## Crystals of space group I-42m: calculated mean nearest-neighbour distance, maximum zone-centre phonon frequency without LO shift and minimum optical phonon frequency

For 13 crystals of space group I-42m we collect here the mean nearest-neighbour distance, maximum zone-centre phonon frequency without LO shift and minimum optical phonon frequency, obtained from calculations with MACE-MPA-0 in MACE.

```
crystal	mean nearest-neighbour distance (Å)	max. phonon at Γ, no LO shift (cm⁻¹)	min. optical phonon at Γ (cm⁻¹)
BaZrAl2O6	2.0432	667.28	-241.2
SrZrAl2O6	1.9990	730.93	-240.1
LiLaTi2O6	2.0637	808.48	-188.6
SrCaPb2S6	2.5791	499.44	-136.3
KZr2BiO6	2.2219	734.43	-134.9
KLaTi2O6	2.1009	784.43	-108.4
NaLaTi2O6	2.0789	806.59	-95.2
SrRu2PbO6	2.1289	557.02	-86.5
BaSn2PbO6	2.2187	649.95	-82.1
HfTi3Se8	2.5297	258.29	-46.2
Zr2HfTiS8	2.4653	332.09	-36.2
Zr3TiSe8	2.5975	238.51	12.4
Mn2GaAgTe4	2.7260	179.28	41.3
```

In this set, no crystal exceeds Mn2GaAgTe4 in mean nearest-neighbour distance (2.7260 Å), and none falls below SrZrAl2O6 (1.9990 Å). Crystals with a higher maximum zone-centre phonon frequency without LO shift mostly show a smaller mean nearest-neighbour distance, even if a few do not follow this pattern. One exception is KLaTi2O6: its maximum zone-centre phonon frequency without LO shift of 784.43 cm⁻¹ is higher than that of BaZrAl2O6 (667.28 cm⁻¹), but its mean nearest-neighbour distance, 2.1009 Å, is larger than the 2.0432 Å of BaZrAl2O6. In the series LiLaTi2O6 2.0637 Å, NaLaTi2O6 2.0789 Å, KLaTi2O6 2.1009 Å, only one element changes, moving down a group of the periodic table, and the mean nearest-neighbour distance rises at every step. One point about the table is easily missed by newcomers: a negative frequency denotes an imaginary one, and an imaginary frequency means the structure cannot be stable in this form.